The table lists the layer spacing and band gap of 6 sheets that contain carbon, calculated with r2SCAN+rVV10 in VASP.

```
crystal,form,layer spacing (Å),band gap (eV)
Ti2Te2C,3 layers,6.62,0.00
Si4Ge2SnC3,2 layers,15.94,0.00
YCI,2 layers,10.50,0.00
CoC2S2N2,2 layers,5.76,0.15
Sc2CCl2,3 layers,8.88,1.12
SiC,3 layers,3.45,2.23
```

The layer spacing ranges from 3.45 Å for SiC to 15.94 Å for Si4Ge2SnC3. Crystals with a larger band gap mostly have a smaller layer spacing. Sc2CCl2 goes against this tendency: its band gap is larger than that of Ti2Te2C (1.12 eV against 0.00 eV), yet its layer spacing is larger (8.88 Å against 6.62 Å).